Crystals that contain silver compared by densities of states near the Fermi level

For 12 crystals that contain silver, the table gives densities of states near the Fermi level. The values come from PBEsol calculations that I run in FLEUR MaX-R8.1. The structures come from an earlier relaxation with PBE, not with the method used here. Unlike the other columns, the mean atomic mass follows directly from the formula.

| crystal | structure | mean atomic mass (u) | DOS within 0.2 eV of the Fermi level (states/eV per atom) |
|---|---|---|---|
| Cu3Ag3Sn2 | R-3m | 94.0 | 0.25 |
| AgAu4 | Immm | 179.2 | 0.26 |
| LaAgBiSb | P4/nmm | 144.4 | 0.28 |
| Ag3Sn | Cu3Au type | 110.6 | 0.31 |
| In2NiCu2Ag | P-6m2 | 87.2 | 0.33 |
| CdAg2Sn | P3m1 | 111.7 | 0.35 |
| InAgAu2Sn | P3m1 | 147.1 | 0.35 |
| AgAu3Sn4 | P2/m | 146.7 | 0.37 |
| La2AgAu4Pb | R-3m | 172.6 | 0.40 |
| Mn2Al4NiAg | Pmmm | 48.0 | 0.40 |
| AgBi3 | Cu3Au type | 183.7 | 0.75 |
| CoAg | WC type | 83.4 | 1.14 |

CoAg has the highest density of states near the Fermi level in the table, 1.14 states/eV per atom, and Cu3Ag3Sn2 the lowest, 0.25 states/eV per atom. Here the density of states near the Fermi level and the mean atomic mass seem unrelated, at least in any way the table makes clear.